Below are calculated values of the mean nearest-neighbour distance and maximum zone-centre phonon frequency without LO shift for 9 crystals that contain copper. The method throughout was MACE-MPA-0, run in MACE. The mean atomic mass given in the table is simply taken from the formula of each crystal.

| crystal | mean nearest-neighbour distance (Å) | mean atomic mass (u) | max. phonon at Γ, no LO shift (cm⁻¹) |
|---|---|---|---|
| CoCuW6 (Pm-3) | 2.4987 | 153.19 | 168.47 |
| CuAu5Sn6 (P-3m1) | 2.8011 | 146.72 | 186.34 |
| In3Cu (P4/mmm) | 2.9512 | 102.00 | 121.18 |
| Cu2ZnSnSe4 (I-42m) | 2.4651 | 78.38 | 210.69 |
| InCu9SnSb (P4mm) | 2.7278 | 77.27 | 181.82 |
| Cu3Bi2PS6 (P-3m1) | 2.5698 | 69.33 | 321.76 |
| CuSnO3 (R-3) | 2.0746 | 46.05 | 523.07 |
| Na3Cu5O4 (Cm) | 1.9726 | 37.56 | 629.07 |
| MgCu2SiO4 (P-3m1) | 1.8607 | 30.43 | 732.26 |

Maximum zone-centre phonon frequency without LO shift and mean atomic mass broadly run against each other here: a higher maximum zone-centre phonon frequency without LO shift usually comes with a lower mean atomic mass. Compare CoCuW6 and In3Cu. Although CoCuW6 has the higher maximum zone-centre phonon frequency without LO shift (168.47 cm⁻¹, with 121.18 cm⁻¹ for In3Cu), its mean atomic mass is higher, at 153.19 u against 102.00 u.